This table holds calculated band gap and ionisation energy for 14 sheets that contain chlorine. The calculations used PBE+D3(BJ) and were run in GPAW.

```
crystal                        form  band gap (eV)  ionisation energy (eV)
MgCl2          parallel, Cl over Mg            6.0                     8.5
BeCl2                      4 layers            5.8                     7.6
CaMg2Cl6               single layer            5.6                     8.2
YCl3                   single layer            5.0                     8.3
MgZnCl4                    3 layers            4.5                     8.1
ZnCl2                      5 layers            3.9                     7.7
CdCl2       turned 180°, Cl over Cl            3.8                     8.0
AlAgCl4                    2 layers            3.0                     6.5
Bi4BrCl3O4             single layer            2.6                     7.4
HfNCl                  single layer            2.2                     6.2
ZrSnN2Cl2              single layer            1.4                     7.1
TiNiCl6                single layer            1.3                     6.9
Re3Se4Cl               single layer            1.1                     6.3
NiCl2                      3 layers            1.1                     6.5
```

The band gap and the ionisation energy tend to move together in this set: crystals with a larger band gap usually have a higher ionisation energy. The tendency does not hold for BeCl2 and MgZnCl4. With 5.8 eV against 4.5 eV, BeCl2 has the larger band gap, but its ionisation energy, 7.6 eV, is lower than that of MgZnCl4, 8.1 eV.

Comparing AlAgCl4 with ZrSnN2Cl2 gives another exception, since for AlAgCl4 a larger band gap (3.0 eV against 1.4 eV) comes together with an ionisation energy that is lower (6.5 eV against 7.1 eV). I split the table into the 3 crystals that contain magnesium and the others. The mean ionisation energy is 8.3 eV in the first group and 7.1 eV in the second.